Crystals of space group P3m1: formation energy, mean nearest-neighbour distance and density

The table covers 11 crystals of space group P3m1. Its columns give the formation energy, mean nearest-neighbour distance and density, computed with PBE in the unnamed plane-wave code. One column is different: the mean atomic mass is taken from the formula, not from the calculations. PBE usually gives volumes slightly larger than measured. Densities therefore come out slightly too low.

| crystal | formation energy (eV/atom) | mean nearest-neighbour distance (Å) | mean atomic mass (u) | density (g/cm³) |
|---|---|---|---|---|
| MgZn4CuO6 | -1.44 | 1.987 | 37.1 | 5.05 |
| Al2Ga3InN6 | -0.60 | 1.952 | 38.5 | 5.30 |
| MgZn2SeS2 | -0.95 | 2.405 | 49.7 | 3.71 |
| MgCd2SeS2 | -0.87 | 2.550 | 65.4 | 4.13 |
| TaSi2Ge2C | 0.23 | 2.202 | 65.7 | 6.40 |
| Zn3CdSe2S2 | -0.69 | 2.441 | 66.3 | 4.74 |
| CsK3Pt2C4 | -0.13 | 2.166 | 68.8 | 4.36 |
| TiPd6Si3Ge3 | -0.34 | 2.528 | 76.0 | 7.94 |
| TiCo6Si3Pb3 | 0.08 | 2.476 | 85.2 | 9.59 |
| MgHg2SeS2 | -0.54 | 2.564 | 94.8 | 5.87 |
| GeSn2Te2Se | -0.26 | 2.948 | 107.4 | 5.96 |

Compare the mean atomic mass with the mean nearest-neighbour distance. In most cases the crystal whose mean atomic mass is higher also has the larger mean nearest-neighbour distance. CsK3Pt2C4 and MgCd2SeS2 break the pattern. With 68.8 u against 65.4 u, CsK3Pt2C4 has the higher mean atomic mass. Its mean nearest-neighbour distance of 2.166 Å is smaller than the 2.550 Å of MgCd2SeS2. Going down a group gives a clean trend here: MgZn2SeS2 2.405 Å, MgCd2SeS2 2.550 Å, MgHg2SeS2 2.564 Å. The mean nearest-neighbour distance increases each time. The mean nearest-neighbour distance ranges from 1.952 Å for Al2Ga3InN6 to 2.948 Å for GeSn2Te2Se.